Crystals that contain cobalt: density of states near the Fermi level, degree of spin polarisation near the Fermi level and maximum atomic spin moment

Listed below are 12 crystals that contain cobalt with their density of states near the Fermi level, degree of spin polarisation near the Fermi level and maximum atomic spin moment, as calculated with PW91 in GPAW. Structural relaxation had been carried out earlier with a different method, PBEsol. The column of mean atomic masses was obtained from the formulas, not from the calculations.

| crystal | DOS within 0.2 eV of the Fermi level (states/eV per atom) | degree of spin polarisation (%) | mean atomic mass (u) | max. spin moment of an atom (μB) |
|---|---|---|---|---|
| Ba2CoWO6 (Fm-3m) | 0.5 | 99.9 | 61 | 2.566 |
| CoPd (CsCl type) | 1.6 | 87.9 | 83 | 1.932 |
| FeCoPd2 (Heusler) | 1.5 | 86.0 | 82 | 3.006 |
| FeCo2Pd5 (Pm) | 0.9 | 66.5 | 88 | 2.965 |
| CoCu5AgPt (Pmm2) | 0.7 | 57.0 | 85 | 1.442 |
| MnCo2Pd5 (Pm) | 1.0 | 55.5 | 88 | 3.555 |
| CaCo2AsP (I4mm) | 0.6 | 28.7 | 53 | 0.533 |
| ZrCoNiSi2 (I-4m2) | 0.7 | 11.1 | 53 | 0.346 |
| HfCoNiSi2 (I-4m2) | 0.7 | 6.3 | 70 | 0.279 |
| Co6GeSnC2 (P4/mmm) | 0.8 | 5.6 | 57 | 0.410 |
| Ti3Co3SiGe2 (P-62m) | 0.8 | 4.6 | 55 | 0.098 |
| Co3Ru2W (P3m1) | 1.2 | 1.9 | 94 | 1.240 |

The table showed a tendency for crystals of higher degree of spin polarisation near the Fermi level to have a larger maximum atomic spin moment. An exception was CoPd: its degree of spin polarisation near the Fermi level of 87.9 % was higher than the 55.5 % of MnCo2Pd5, yet its maximum atomic spin moment, 1.932 μB, was smaller than that of MnCo2Pd5, 3.555 μB. The highest degree of spin polarisation near the Fermi level was calculated for Ba2CoWO6, at 99.9 %, and the lowest degree of spin polarisation near the Fermi level for Co3Ru2W, at 1.9 %.